**Minimum optical phonon frequency, net spin moment per atom and bulk modulus for a set of crystals that contain ruthenium**

Below, 7 crystals that contain ruthenium are listed together with their minimum optical phonon frequency, net spin moment per atom and bulk modulus. All values were computed in the unnamed plane-wave code with PBEsol.

\begin{tabular}{lrrrr}
\hline
crystal & structure & min. optical phonon at Γ (cm⁻¹) & net moment per atom (μB) & bulk modulus (GPa) \\
\hline
LaSc2RuO6 & R3 & 91 & 0.100 & 159.30 \\
Ba2ZrRuO6 & Fm-3m & 114 & 0.200 & 177.38 \\
RuPbO3 & cubic perovskite & -83 & 0.243 & 189.55 \\
Fe2RuSn & F-43m & 180 & 1.286 & 199.72 \\
Al4Co3Ni2Ru3 & P2/m & 87 & 0.145 & 217.29 \\
CoRu2Sn & Heusler & 180 & 0.698 & 217.89 \\
NbRuO4 & Cmmm & -185 & 0.000 & 257.66 \\
\hline
\end{tabular}

The largest net spin moment per atom in the table belongs to Fe2RuSn (1.286 μB), the smallest net spin moment per atom to NbRuO4 (0.000 μB). Net spin moment per atom and minimum optical phonon frequency are positively correlated in this set: crystals whose net spin moment per atom is larger mostly have a higher minimum optical phonon frequency. One exception concerns RuPbO3 and LaSc2RuO6. The net spin moment per atom is larger for RuPbO3 (0.243 μB) than for LaSc2RuO6 (0.100 μB), whereas the minimum optical phonon frequency is lower for RuPbO3 (−83 cm⁻¹) than for LaSc2RuO6 (91 cm⁻¹). Among the entries, 4 crystals contain oxygen. Their mean net spin moment per atom is 0.136 μB, against 0.710 μB for the rest of the table.

The table reports imaginary phonon frequencies with a negative sign. Their presence indicates that the structure as given is not a stable one.